Density of states near the Fermi level and work function of films that contain niobium

Density of states near the Fermi level and work function were calculated for 9 films that contain niobium with HSE06 in the unnamed plane-wave code and are collected below. Input structures: relaxed with r2SCAN.

```
crystal	crystal structure	film	DOS within 0.2 eV of the Fermi level (states/eV per atom)	work function (eV)
NbNi4P2(001)	P4_2/mnm	8.8 Å	0.380	4.70
MgNbPt2(110)	P4/mmm	10.1 Å	0.431	4.40
NbS(10-10)	NiAs type	16.9 Å	0.464	3.97
Nb4Sn3(101)	I4/mmm	10.6 Å	0.537	3.63
NbRh(101)	P4/mmm	6.8 Å	0.743	4.54
Nb7Ru(100)	I4/mmm	9.1 Å	0.743	4.52
Nb2Ni(101)	I4/mcm	11.4 Å	0.777	4.11
Nb8Au(101)	I4/mmm	6.4 Å	0.779	3.71
Nb8In(110)	I4/mmm	13.9 Å	0.861	4.50
```

NbNi4P2(001) has the largest work function in the table, 4.70 eV. Nb4Sn3(101) has the smallest, 3.63 eV. Checked density of states near the Fermi level against work function: no clear connection in these data.